This table holds calculated values of maximum shift of a host atom, gap between filled and empty levels and outward shift of the neighbours for 8 point defects in crystals that contain platinum. The calculations used GFN1-xTB and were run in tblite.

```
crystal  crystal structure                                                                        defect  max. shift of a host atom (Å)  gap between filled and empty levels (eV)  mean outward shift of neighbours (Å)
Pt4Se7S                  –                             Pt vacancy (site 3 of 3), sheet, cell of 23 atoms                            0.8                                      0.51                                 -0.21
PtS               P4_2/mmc  S-on-Pt antisite, −0.75% biaxial strain in the (001) plane, cell of 32 atoms                            0.3                                      0.18                                 -0.10
PtS2                     –                                            S vacancy, sheet, cell of 35 atoms                            0.2                                      0.78                                 -0.17
Zr3PtS8               R-3m                                           Pt-on-Zr antisite, cell of 24 atoms                            0.1                                      0.21                                 -0.03
PtSeS                    –                                     S-on-Se antisite, sheet, cell of 36 atoms                            0.0                                      1.26                                 -0.01
Pt4SeS7                  –                       Se-on-S antisite (site 3 of 3), sheet, cell of 36 atoms                            0.0                                      1.39                                  0.01
PtSe2                    –                                    Pt-on-Se antisite, sheet, cell of 36 atoms                            0.0                                      1.06                                 -0.02
Pt3Se5S                  –                      Pt-on-Se antisite (site 3 of 5), sheet, cell of 27 atoms                            0.0                                      1.11                                 -0.01
```

At the top of the outward shift of the neighbours range stands the Se-on-S antisite in Pt4SeS7 with 0.01 Å. At the bottom stands the Pt vacancy in Pt4Se7S with -0.21 Å. As the maximum shift of a host atom grows, the outward shift of the neighbours tends to fall, though not in every case. The S-on-Pt antisite in PtS and the S vacancy in PtS2 go against this tendency. The S-on-Pt antisite in PtS has the larger maximum shift of a host atom (0.3 Å against 0.2 Å), yet its outward shift of the neighbours, -0.10 Å, is larger than that of the S vacancy in PtS2, -0.17 Å.